Computed values of volume per atom and density for crystals of space group P6_422

The table below lists the volume per atom and density of 14 crystals of space group P6_422, as calculated with PBE in the unnamed code. Mean atomic masses are fixed by the chemical formula and therefore require no calculation.

```
crystal	volume per atom (Å³)	density (g/cm³)	mean atomic mass (u)
B	7.1	2.5	10.81
BP	10.9	3.2	20.89
VSi2	12.8	4.6	35.70
BeS	13.4	2.5	20.54
B2Te	13.7	6.0	49.74
TaSi2	14.7	8.9	79.04
NbSi2	14.7	5.6	49.69
AlP	18.6	2.6	28.98
Ge	21.7	5.6	72.63
As	26.4	4.7	74.92
Mg	28.5	1.4	24.30
Br	30.2	4.4	79.90
Sn	33.0	6.0	118.71
Sb	36.3	5.6	121.76
```

The volume per atom ranges from 7.1 Å³ for B to 36.3 Å³ for Sb. As a rule, those crystals whose mean atomic mass is higher also have a volume per atom that is larger. Not every pair follows the trend. TaSi2, whose mean atomic mass is higher than that of Mg (79.04 u versus 24.30 u), has a volume per atom of 14.7 Å³, which is smaller than the 28.5 Å³ found for Mg. The same irregularity appears in the comparison of B2Te with AlP, where B2Te combines the higher mean atomic mass (49.74 u, against 28.98 u) with a volume per atom that is smaller (13.7 Å³, against 18.6 Å³). Although the mean atomic mass of TaSi2 (79.04 u) is close to that of Br (79.90 u), the two differ markedly in volume per atom, with 14.7 Å³ and 30.2 Å³. The 3 crystals that contain boron have a mean volume per atom of 10.6 Å³, compared with 22.8 Å³ for the others.